## Calculated effective electron mass, minimum direct gap, ionisation energy and electron affinity of single layers

The table below gives the effective electron mass, minimum direct gap, ionisation energy and electron affinity of 7 single layers. All values were obtained from r2SCAN calculations carried out in the unnamed plane-wave code.

```
crystal       electron mass (mₑ)  minimum direct gap (eV)  ionisation energy (eV)  electron affinity (eV)
HfTe2I2                    0.782                      1.4                     5.5                   4.106
GaInS2                     0.229                      2.4                     6.6                   4.191
Pb3BiSb5Te12               0.113                      1.2                     5.3                   4.264
HfS2                       0.458                      2.4                     6.7                   5.041
NaNbCl6                    2.113                      2.6                     8.0                   5.393
RbNbCl6                    1.328                      2.5                     8.0                   5.502
Zr3SnS8                    0.182                      0.4                     6.9                   6.469
```

Of the crystals considered, NaNbCl6 has the largest minimum direct gap, at 2.6 eV, whereas Zr3SnS8, at 0.4 eV, has the smallest. In general, the minimum direct gap tends to be larger where the effective electron mass is larger. HfTe2I2 and GaInS2 depart from this pattern: with 0.782 mₑ against 0.229 mₑ, HfTe2I2 has the larger effective electron mass, yet its minimum direct gap of 1.4 eV is smaller than the 2.4 eV found for GaInS2.